**Computed density and volume per atom for a set of crystals that contain tantalum**

The following table gives 13 crystals that contain tantalum together with their density and volume per atom, as obtained from PBE calculations run in CP2K 2026.2. The mean atomic mass, by contrast, is not a result of the calculations. It can be found from the formula.

```
crystal                density (g/cm³)  mean atomic mass (u)  volume per atom (Å³)
Ta4C3N (Fmm2)                     14.2                  96.7                 11.33
TaW2MoN4 (P3m1)                   14.1                  87.6                 10.29
HfTa2W2MoC6 (Pm)                  13.6                  89.7                 10.95
Ta4VC5 (C2/m)                     12.9                  83.5                 10.73
TaCu2 (cubic Laves)               12.3                 102.7                 13.90
TaW3Si3Ge (Pmm2)                  12.0                 111.2                 15.35
TaNbC2 (Pmmn)                     11.1                  74.5                 11.15
Ta3NbGe4Bi2Sb2 (I4mm)             10.8                 132.3                 20.37
TaWMoP3 (Amm2)                    10.2                  92.3                 15.01
TaWMo2Si4Ge4 (Imm2)                8.9                  80.0                 14.87
Ba2HfTaO6 (P4/mmm)                 8.5                  73.0                 14.34
LiTaO3 (P4mm)                      6.3                  47.2                 12.40
Na2Ta2S5O (I4/mmm)                 4.7                  58.4                 20.44
```

The volume per atom is largest for Na2Ta2S5O (20.44 Å³) and smallest for TaW2MoN4 (10.29 Å³). A larger volume per atom and a lower density tend to go together in these crystals, even if not every crystal fits the pattern. Look at TaW3Si3Ge and LiTaO3 to see that the rule is not strict: TaW3Si3Ge has a larger volume per atom (15.35 Å³ against 12.40 Å³), but a higher density (12.0 g/cm³ against 6.3 g/cm³). Although the atoms of TaW3Si3Ge take up more room than those of LiTaO3, TaW3Si3Ge is the denser crystal. This is because its mean atomic mass is higher, 111.2 u compared with 47.2 u. Density depends only on these two quantities, so the heavier atoms more than make up for the larger volume. Ta4C3N and Ta4VC5 likewise do not follow this pattern. With 11.33 Å³, Ta4C3N has a larger volume per atom than Ta4VC5, which has 10.73 Å³, but the density of Ta4C3N (14.2 g/cm³) is higher than that of Ta4VC5 (12.9 g/cm³). Ta4C3N has the larger volume per atom, yet it is denser than Ta4VC5. The reason lies in the mass: the atoms of Ta4C3N weigh 96.7 u on average, those of Ta4VC5 only 83.5 u. Since density is mean atomic mass over volume per atom, this difference in mass decides the comparison. A similar volume per atom does not guarantee a similar density. Ta3NbGe4Bi2Sb2 has 20.37 Å³ and Na2Ta2S5O has 20.44 Å³, yet their density values are 10.8 g/cm³ and 4.7 g/cm³.